# Computed values of mean nearest-neighbour distance and density for crystals that contain iodine

The mean nearest-neighbour distance and density of 13 crystals that contain iodine were calculated with SevenNet-l3i5+D3(BJ) by means of SevenNet 0.13.0. The values are reported in the table below. The column of mean atomic masses is derived from the formulae and does not depend on the calculations. Not all of the crystals considered here are necessarily accessible in practice. Calculations of this kind do not decide that question, and some of the crystals exist only on paper.

```
crystal,mean nearest-neighbour distance (Å),density (g/cm³),mean atomic mass (u)
ZnB2I8 (P-3m1),2.30,4.4,100
CdPb2I6 (P3m1),3.16,6.0,143
RbNaI2O8 (R-3m),1.94,3.9,41
Mg2PI (R3m),2.52,3.0,52
NaYI2F2 (R3m),2.56,4.4,67
KI (CsCl type),3.67,3.6,83
YIO (P4/nmm),2.62,5.5,77
CsI (CsCl type),3.95,4.5,130
RbNaHI (P4mm),2.69,3.0,59
MgI2 (R-3m),2.92,4.5,93
Na3LiICl3 (R3m),2.78,2.8,39
CdI2 (CdI2 type),3.00,5.7,122
CdI2 (P-3m1),3.00,5.7,122
```

A tendency is seen for the mean atomic mass to increase with the density: crystals with a higher density mostly show a higher mean atomic mass. An exception is provided by YIO and ZnB2I8. The density is higher for YIO, at 5.5 g/cm³ compared with 4.4 g/cm³, yet the mean atomic mass of YIO is lower, at 77 u compared with 100 u. Despite the heavier atoms of ZnB2I8, its density is lower than that of YIO. This follows wholly from the larger volume per atom of ZnB2I8, which is 37.45 Å³, compared with 23.38 Å³ for YIO. Averaged over the 3 crystals that contain cadmium, the density amounts to 5.8 g/cm³. For the rest of the table the corresponding mean is 4.0 g/cm³.